## A table of mean nearest-neighbour distance, band gap and electron affinity for films that contain arsenic

Using r2SCAN as implemented in GPAW 26.7.0, we computed the mean nearest-neighbour distance, band gap and electron affinity of 11 films that contain arsenic, and the table shows them side by side.

| crystal | crystal structure | film | mean nearest-neighbour distance (Å) | band gap (eV) | electron affinity (eV) |
|---|---|---|---|---|---|
| CuGeAsSe(11-20) | R3m | 7.9 Å | 2.37 | 0.39 | 4.8 |
| BSi2As(110) | I-42d | 3.6 Å | 1.99 | 0.39 | 4.5 |
| Ga2InAs3(010) | Imm2 | 6.2 Å | 2.48 | 0.40 | 4.8 |
| AlGa2As3(11-20) | P3m1 | 6.0 Å | 2.44 | 0.59 | 4.8 |
| Al3As2P(100) | I-4m2 | 6.0 Å | 2.39 | 0.65 | 5.0 |
| InAs(110) | zinc blende | 6.6 Å | 2.63 | 0.72 | 4.4 |
| BaCdAsF(100) | P4/nmm | 6.6 Å | 2.61 | 0.89 | 2.7 |
| Al2BAsP2(100) | Imm2 | 9.2 Å | 2.12 | 1.18 | 4.6 |
| Al2GaAs3(010) | Imm2 | 18.3 Å | 2.45 | 1.31 | 4.1 |
| AlAs(11-20) | wurtzite | 10.0 Å | 2.43 | 1.99 | 3.7 |
| AlGa4As5(11-20) | R3m | 4.0 Å | 2.39 | 2.00 | 3.6 |

At the top stands Al3As2P(100), whose electron affinity of 5.0 eV is the largest in the table. At the other end lies BaCdAsF(100), at 2.7 eV. Crystals with a larger electron affinity tend to have a smaller band gap. One pair that goes against it is Al3As2P(100) and BSi2As(110). Although Al3As2P(100) has the larger electron affinity, 5.0 eV compared with 4.5 eV, its band gap of 0.65 eV is larger than the 0.39 eV of BSi2As(110). The same holds for Al2BAsP2(100) compared with InAs(110). Although Al2BAsP2(100) has a larger electron affinity (4.6 eV versus 4.4 eV), its band gap of 1.18 eV is larger than the value of 0.72 eV for InAs(110).